So far I have finished 12 films that contain magnesium. The table shows their electron affinity and band gap, all calculated with PBE+D3(BJ) in CP2K 2026.2. For the structures I used geometries previously relaxed with PBE.

```
crystal          crystal structure    film  electron affinity (eV)  band gap (eV)
MgSiO3(0001)                   R-3  13.7 Å                    0.84          4.428
BaMgC2O6(11-20)               R-3m   5.1 Å                    2.41          3.931
MgSiN2(010)                 Pna2_1   6.5 Å                    2.87          2.675
Mg2ZnO3(100)                  C2/m  12.8 Å                    2.91          2.404
Mg3Zn2O5(010)                 Immm   4.3 Å                    2.95          2.272
Mg3ZnO4(010)                  C2/m   6.0 Å                    3.42          1.370
MgZnO2(11-20)                 P3m1   6.6 Å                    3.58          2.221
MgCdS2(11-20)                 P3m1   6.2 Å                    3.74          2.558
MgZn2O3(11-20)                P3m1   8.2 Å                    4.06          1.615
Mg2As2O7(110)                 C2/m   5.2 Å                    4.71          2.975
MgGeO3(001)                   C2/c  10.3 Å                    4.74          1.984
MgZn5O6(10-10)                P31m  14.8 Å                    4.95          1.351
```

As far as I can see, the electron affinity tends to run against the band gap: where the band gap is larger, the electron affinity is usually smaller. I note an exception in Mg2As2O7(110) compared with Mg3Zn2O5(010): its band gap is larger (2.975 eV versus 2.272 eV), while its electron affinity is larger (4.71 eV versus 2.95 eV). I also found MgCdS2(11-20) and Mg3ZnO4(010) to go against the trend. The band gap of MgCdS2(11-20) is larger, at 2.558 eV compared with 1.370 eV for Mg3ZnO4(010), but its electron affinity is larger, at 3.74 eV against 3.42 eV.